For 8 crystals with the cubic perovskite structure, I calculated the refractive index at 193 nm and onset of strong absorption with r2SCAN (shifted to the G0W0@r2SCAN gap) in VASP. The results are in the table below.

| crystal | refractive index at 193 nm | onset of absorption above 10 per μm (eV) |
|---|---|---|
| NaCdF3 | 1.44 | 8.1 |
| KCdF3 | 1.48 | 8.4 |
| RbCdF3 | 1.52 | 8.3 |
| CsCdF3 | 1.62 | 8.2 |
| SnPbO3 | 2.07 | 4.6 |
| PbZrO3 | 2.58 | 3.8 |
| PbTiO3 | 2.67 | 4.2 |
| HfPbO3 | 2.69 | 3.9 |

There is a general tendency for the onset of strong absorption to be lower where the refractive index at 193 nm is higher. An exception can be seen in RbCdF3, whose refractive index at 193 nm (1.52) is higher than that of NaCdF3 (1.44), while its onset of strong absorption (8.3 eV) is higher than that of NaCdF3 (8.1 eV). The 4 crystals that contain lead have a mean refractive index at 193 nm of 2.50, the others one of 1.52.